Calculated maximum shift of a host atom and defect formation energy for boron interstitials

Calculated with MACE-MPA-0 in MACE: maximum shift of a host atom and defect formation energy for 11 boron interstitials.

```
crystal     crystal structure                                                                      defect  max. shift of a host atom (Å)  defect formation energy (eV)
YB6                     Pm-3m                                            B interstitial, cell of 29 atoms                           0.57                          3.46
TaNbN2                  P-6m2                                            B interstitial, cell of 37 atoms                           0.09                          3.16
NbN                   WC type  B interstitial, −0.8% biaxial strain in the (0001) plane, cell of 37 atoms                           0.09                          3.13
CoSi                    P2_13                                            B interstitial, cell of 33 atoms                           0.27                          2.82
Nb2CN                    R-3m                                            B interstitial, cell of 29 atoms                           0.64                          2.76
Al4NiPt3                   R3  B interstitial, −0.5% biaxial strain in the (0001) plane, cell of 33 atoms                           0.28                          1.97
ZrBe5                  P6/mmm                                            B interstitial, cell of 55 atoms                           0.78                          1.87
TiNbAl2Ru4               R-3m                                            B interstitial, cell of 33 atoms                           0.47                          1.81
Co2Si                    Pnma                                            B interstitial, cell of 25 atoms                           0.29                          1.45
TiZn2Ni2Au               P4mm                                            B interstitial, cell of 25 atoms                           0.34                          0.50
Ni3Pt              Cu3Au type                                            B interstitial, cell of 33 atoms                           0.10                         -0.14
```

Sorting by defect formation energy gives no clear trend in maximum shift of a host atom. The highest defect formation energy belongs to the B interstitial in YB6 (3.46 eV), the lowest defect formation energy to the B interstitial in Ni3Pt (-0.14 eV). For the 3 crystals that contain nickel, mean defect formation energy is 0.78 eV. For all others it is 2.56 eV. The defects are neutral. Their energies are for atoms exchanged with the pure elements.